# Niobium-doped crystals that contain oxygen: gap between filled and empty levels and substitution energy

We report the gap between filled and empty levels and substitution energy of 6 niobium-doped crystals that contain oxygen, calculated at the PBEsol level with SIESTA 5.4.2.

| crystal | crystal structure | defect | gap between filled and empty levels (eV) | substitution energy (eV) |
|---|---|---|---|---|
| MgTa2O6 | P4_2/mnm | Nb-doped, cell of 36 atoms | 2.6 | 0.8 |
| ScTa2AlO8 | Imm2 | Nb-doped, cell of 36 atoms | 2.4 | 0.8 |
| HfO2 | I4_1/amd | Nb-doped, −0.5% biaxial strain in the (001) plane, cell of 30 atoms | 0.1 | 3.8 |
| ZrHf3O8 | Pmm2 | Nb-doped, cell of 24 atoms | 0.0 | 3.7 |
| Sr3ZrTi2O9 | P-3m1 | Nb-doped, cell of 45 atoms | 0.0 | 1.6 |
| W3MoO12 | P4 | Nb-doped, cell of 32 atoms | 0.0 | 0.3 |

The tabulated values show no consistent link between substitution energy and gap between filled and empty levels. The defects considered are neutral. Their energies are given for atoms exchanged with the pure elements.